# Table of minimum direct gaps for crystals of four elements

This file holds minimum direct gaps for 9 crystals of four elements. The values come from LDA calculations run in GPAW. The structures used here come from an earlier relaxation with r2SCAN+D3(BJ). The mean atomic mass is given by the formula of each crystal. It is not a result of the calculations.

| crystal | structure | minimum direct gap (eV) | mean atomic mass (u) |
|---|---|---|---|
| Ga4In4Se7S | P3m1 | 0.387 | 82.7 |
| GaIn3Se2S2 | Pm | 0.440 | 79.5 |
| Ga3In5Se5S3 | Pm | 0.461 | 79.6 |
| CuBiSeCl2 | Cmcm | 0.622 | 84.5 |
| Mo4Te6SeS | Pm | 0.665 | 105.0 |
| ZrSnSeS3 | P3m1 | 1.153 | 64.2 |
| WMoSe3S | Pm | 1.211 | 91.5 |
| W2Mo2SeS7 | Pm | 1.368 | 71.9 |
| WMoSe2S2 | P3m1 | 1.379 | 83.6 |

Among these crystals, the minimum direct gap of WMoSe2S2 is largest, at 1.379 eV. The minimum direct gap of Ga4In4Se7S is smallest, at 0.387 eV. The minimum direct gap does not follow the mean atomic mass in any clear way in these data. The mean atomic mass is almost equal for CuBiSeCl2 and WMoSe2S2, at 84.5 u and 83.6 u. The minimum direct gap is not: 0.622 eV for CuBiSeCl2, 1.379 eV for WMoSe2S2. Not all of these crystals may be possible to make. Calculations of this kind do not show this. Some exist only on paper.